Below are the electron mean free path at 300 K and phonon-limited resistivity at 300 K of 13 crystals that contain zirconium. They were calculated, not measured. The method was r2SCAN, and the program was the unnamed code. The column of mean atomic mass was not calculated. It is derived from each formula.

```
crystal            mean atomic mass (u)  electron mean free path at 300 K (nm)  resistivity from phonons at 300 K (μΩ cm)
Zr2C (R-3m)                        64.8                                    6.3                                         26
Zr2TiSi2 (P4/mbm)                  57.3                                    3.6                                         48
Zr3TaC4 (Cmmm)                     62.8                                    9.3                                         17
ZrVC (R3m)                         51.4                                    2.9                                         37
Zr2AlSi2 (Immm)                    53.1                                    7.6                                         23
ZrTi3C4 (Cmmm)                     35.4                                   18.9                                         16
ZrPtGe2 (P4/nmm)                  107.9                                    4.4                                         38
Zr4CN2 (I4/mmm)                    57.8                                    3.2                                         43
ZrTaVSi6 (P2)                      54.6                                   13.6                                         19
Zr2CN (R-3m)                       52.1                                    8.7                                         13
ZrP (P6_3/mmc)                     61.1                                    9.1                                         29
ZrTaC2 (P-6m2)                     74.0                                    1.9                                         60
ZrTiSi2Ge2 (F222)                  56.8                                    9.2                                         16
```

- Crystals with a higher phonon-limited resistivity at 300 K mostly have a shorter electron mean free path at 300 K.
- An exception appears with ZrTaVSi6 and Zr2CN. With 19 μΩ cm, ZrTaVSi6 has the higher phonon-limited resistivity at 300 K, while Zr2CN has 13 μΩ cm. The electron mean free path at 300 K of ZrTaVSi6, 13.6 nm, is longer than the 8.7 nm of Zr2CN.
- ZrTi3C4 has the longest electron mean free path at 300 K of the table, 18.9 nm. ZrTaC2 has the shortest, 1.9 nm.